VASP 6.6.1 calculations at the r2SCAN level supplied the gap between filled and empty levels and defect formation energy of the 9 point defects in crystals that contain magnesium collected here.

```
crystal      crystal structure                                                defect  gap between filled and empty levels (eV)  defect formation energy (eV)
MgZn3O4                   P3m1                     Zn interstitial, cell of 33 atoms                                      0.55                         4.248
MgZn5O6                     R3             O vacancy (site 3 of 4), cell of 23 atoms                                      1.85                         4.771
Mg2SeS                      Cm      Se-on-S antisite (site 1 of 3), cell of 36 atoms                                      3.61                         0.384
MgSn2Pb2Se5               Imm2  Se vacancy (next to 4 Pb and 2 Sn), cell of 29 atoms                                      0.53                         2.231
MgZn4O5                     Cm                      H interstitial, cell of 31 atoms                                      0.00                         1.700
MgZn2Cd3O6                P3m1             O vacancy (site 3 of 6), cell of 35 atoms                                      0.18                         2.486
Mg3Zn5O8                    Cm     Mg-on-Zn antisite (site 2 of 4), cell of 32 atoms                                      2.26                        -2.536
MgSc2S4                 spinel                   Sc-on-Mg antisite, cell of 28 atoms                                      0.00                        -0.181
MgGaInO4                   R3m                   Mg-on-Ga antisite, cell of 28 atoms                                      0.24                         0.360
```

There is no obvious trend linking defect formation energy to gap between filled and empty levels among these crystals. Across the table, defect formation energies run from -2.536 eV for the Mg-on-Zn antisite in Mg3Zn5O8 to 4.771 eV for the O vacancy in MgZn5O6. The energies given are those of neutral defects, where atoms are exchanged with the pure elements.